Computed substitution energy and distance to the site's neighbours for point defects in crystals that contain niobium

Here I report calculated substitution energy and distance to the site's neighbours for 14 point defects in crystals that contain niobium. All values come from PBE+D3(BJ) calculations carried out in the unnamed code.

```
crystal     crystal structure                                                              defect  substitution energy (eV)  mean distance to neighbours (Å)
NbW3Te8                    Pm                                          In-doped, cell of 48 atoms                      2.78                           2.9631
NbW2MoSe8                P3m1                                          In-doped, cell of 48 atoms                      4.21                           2.6722
NbSbS4                  P-6m2                                          Mo-doped, cell of 24 atoms                      0.83                           2.4502
HfNbSnS6                 P3m1                                          Cl-doped, cell of 36 atoms                     -0.66                           2.7109
Nb2W2Se3S5               P3m1                                           I-doped, cell of 36 atoms                      0.07                           2.7886
TaNbW2S8                   Cm                                          Mo-doped, cell of 24 atoms                     -0.17                           2.4205
NbW2MoS8                 Pmm2                                          Br-doped, cell of 48 atoms                      0.71                           2.5845
NbSnTe4                  P2/m                                          Bi-doped, cell of 24 atoms                      0.30                           3.0688
NbWSe4                  P-6m2                                           V-doped, cell of 24 atoms                     -0.21                           2.4995
LuNbSe4                 P-6m2  Mo-doped, −1% biaxial strain in the (0001) plane, cell of 24 atoms                      0.71                           2.5708
NbW2Se2S4                  Cm                                          Br-doped, cell of 27 atoms                      0.57                           2.5737
NbMoS4                  P-6m2   W-doped, +3% biaxial strain in the (0001) plane, cell of 24 atoms                      0.74                           2.4310
Ta3NbSeS7                P3m1                                           I-doped, cell of 48 atoms                     -0.05                           2.8207
NbWSeS3                  P3m1                                          As-doped, cell of 24 atoms                      2.06                           2.5436
```

I find the highest substitution energy for In-doped NbW2MoSe8 and the lowest for Cl-doped HfNbSnS6, at 4.21 eV and -0.66 eV respectively. No consistent trend links the distance to the site's neighbours to the substitution energy among these crystals. Averaged over the 3 crystals that contain molybdenum, the substitution energy is 1.89 eV. The remaining crystals average 0.57 eV.